Let us work through a set of 13 point defects in crystals that contain selenium. Their outward shift of the neighbours and maximum atomic spin moment were calculated with GPAW at the PBE+D3(BJ) level and are listed below.

| crystal | crystal structure | defect | mean outward shift of neighbours (Å) | max. spin moment of an atom (μB) |
|---|---|---|---|---|
| NbVSe4 | P-6m2 | Se vacancy (next to 3 V), cell of 23 atoms | 0.27 | 0.000 |
| WSeS | P-6m2 | W vacancy (next to 6 Se), cell of 23 atoms | -0.08 | 0.002 |
| Ga4TeSe2S | P3m1 | Ga-on-S antisite, cell of 32 atoms | 0.08 | 0.109 |
| GaSe | R3m | Ga-on-Se antisite (site 1 of 2), cell of 28 atoms | 0.11 | 0.111 |
| Al2Se2BrCl | Pmm2 | Al vacancy (next to 2 Cl and 4 Se), −1.2% biaxial strain in the (001) plane, cell of 23 atoms | -0.02 | 0.181 |
| GaInSe2 | P-6m2 | Se-on-Ga antisite, cell of 32 atoms | 0.23 | 0.228 |
| Ga3InSe2S2 | P3m1 | S-on-In antisite, cell of 32 atoms | 0.15 | 0.295 |
| TiSnSeS3 | P3m1 | S vacancy (site 3 of 3), cell of 23 atoms | 0.28 | 0.429 |
| VSe2 | CdI2 type | Se vacancy, cell of 23 atoms | 0.33 | 0.525 |
| VMoSeS3 | P3m1 | Se vacancy, cell of 23 atoms | -0.04 | 0.707 |
| VMoSe2S2 | P-6m2 | Mo vacancy, cell of 23 atoms | 0.02 | 0.739 |
| TaVSe4 | P-6m2 | Ta vacancy, cell of 23 atoms | -0.02 | 0.825 |
| TaVW2Se8 | Pmm2 | W vacancy (site 1 of 2), cell of 23 atoms | -0.03 | 0.915 |

There is no obvious tendency linking outward shift of the neighbours and maximum atomic spin moment among these crystals.